Listed below are 10 rubidium-doped crystals together with their substitution energy, distance to the site's neighbours and change in volume per atom. These quantities were computed with PET-OMat-S, and the calculations were run in UPET 0.3.1.

```
crystal,crystal structure,defect,substitution energy (eV),mean distance to neighbours (Å),change in volume (%)
Ba2LaCu3O6,P4/mmm,"Rb-doped, cell of 24 atoms",3.32,2.95,0.5
CsF,rock salt,"Rb-doped, cell of 32 atoms",0.03,2.96,-1.1
BaY2O4,spinel,"Rb-doped, cell of 56 atoms",3.35,2.62,0.3
KBi2,I4_1/amd,"Rb-doped, +3.6% biaxial strain in the (001) plane, cell of 24 atoms",0.01,4.10,0.7
Cs,hcp,"Rb-doped, cell of 36 atoms",0.00,5.40,-0.6
Ba2MgAs2,Cmc2_1,"Rb-doped, cell of 30 atoms",1.92,3.44,0.2
KNaMg2F6,P4/mmm,"Rb-doped, cell of 40 atoms",0.22,2.90,0.8
SrTiO3,cubic perovskite,"Rb-doped, cell of 40 atoms",4.33,2.87,0.5
K2PH4N,Pm,"Rb-doped, cell of 32 atoms",0.04,3.40,1.7
Ca2ZnGe3H2,Pm,"Rb-doped, cell of 32 atoms",1.83,2.67,3.7
```

The highest substitution energy in the table belongs to Rb-doped SrTiO3, with 4.33 eV. The lowest substitution energy is that of Rb-doped Cs, with 0.00 eV. A larger distance to the site's neighbours is, for the most part, accompanied by a lower substitution energy. A counterexample is provided by Rb-doped Ba2LaCu3O6 and Rb-doped Ca2ZnGe3H2. With a distance to the site's neighbours of 2.95 Å, Rb-doped Ba2LaCu3O6 exceeds the 2.67 Å of Rb-doped Ca2ZnGe3H2 in this respect, yet its substitution energy is higher: 3.32 eV, as opposed to 1.83 eV for Rb-doped Ca2ZnGe3H2. Although the distance to the site's neighbours of Rb-doped Ba2LaCu3O6 (2.95 Å) is close to that of Rb-doped KNaMg2F6 (2.90 Å), the two crystals differ markedly in substitution energy: 3.32 eV against 0.22 eV.

The defects are treated as neutral, and their energies refer to the exchange of atoms with the pure elements.